Crystals of three elements: maximum zone-centre phonon frequency without LO shift and formation energy

This table holds calculated maximum zone-centre phonon frequency without LO shift and formation energy for 13 crystals of three elements. The method was r2SCAN, and the program was the unnamed code.

| crystal | structure | max. phonon at Γ, no LO shift (cm⁻¹) | formation energy (eV/atom) |
|---|---|---|---|
| HfSiO4 | P2 | 1095 | −3.2270 |
| BPO4 | I-4 | 1128 | −2.4808 |
| Y3InN4 | R-3m | 582 | −1.4673 |
| Sc3In2N5 | C2/m | 594 | −1.2539 |
| LiTaS3 | R3c | 464 | −1.1651 |
| HfTa2C3 | I4/mmm | 650 | −0.8853 |
| TaAgS3 | R3c | 461 | −0.7158 |
| Ta4SiC3 | P6_3/mmc | 667 | −0.6582 |
| SnPb6Se7 | R-3m | 154 | −0.6419 |
| BeHg2S3 | Imm2 | 535 | −0.5157 |
| MgHg4Se5 | I-4m2 | 285 | −0.4901 |
| TiNi2Pt | Heusler | 203 | −0.4702 |
| SrAuGe3 | I4mm | 220 | −0.4121 |

A higher maximum zone-centre phonon frequency without LO shift usually goes with a lower formation energy in this table. Compare Ta4SiC3 and Y3InN4. Ta4SiC3 has the higher maximum zone-centre phonon frequency without LO shift, 667 cm⁻¹ against 582 cm⁻¹. Its formation energy, −0.6582 eV/atom, is still higher than the −1.4673 eV/atom of Y3InN4. The same break in the trend appears for BeHg2S3 and TaAgS3. The maximum zone-centre phonon frequency without LO shift of BeHg2S3 (535 cm⁻¹) is higher than that of TaAgS3 (461 cm⁻¹). Even so, the formation energy of BeHg2S3 (−0.5157 eV/atom) is higher than that of TaAgS3 (−0.7158 eV/atom). The formation energy spans from −3.2270 eV/atom for HfSiO4 to −0.4121 eV/atom for SrAuGe3.